The table lists the lattice parameter c and net spin moment per atom of 8 crystals of space group P4_322. All values were calculated with PBE+U in VASP 6.6.1.

| crystal | c (Å) | net moment per atom (μB) |
|---|---|---|
| MnHgSbO4 | 9.427 | 0.672 |
| NbTlFeO4 | 9.237 | 0.571 |
| NaMnIrO4 | 8.632 | 0.429 |
| NaTaNiO4 | 8.810 | 0.286 |
| LiTaCoO4 | 8.482 | 0.000 |
| NbCoAgO4 | 8.710 | 0.000 |
| NaNbFeO4 | 8.511 | 0.000 |
| NaVSbO4 | 9.023 | 0.000 |

Where the net spin moment per atom is larger, the lattice parameter c is usually larger too. NaMnIrO4 and NaVSbO4 go against this tendency. The net spin moment per atom of NaMnIrO4 is larger, at 0.429 μB against 0.000 μB. Yet its lattice parameter c is smaller, at 8.632 Å against 9.023 Å.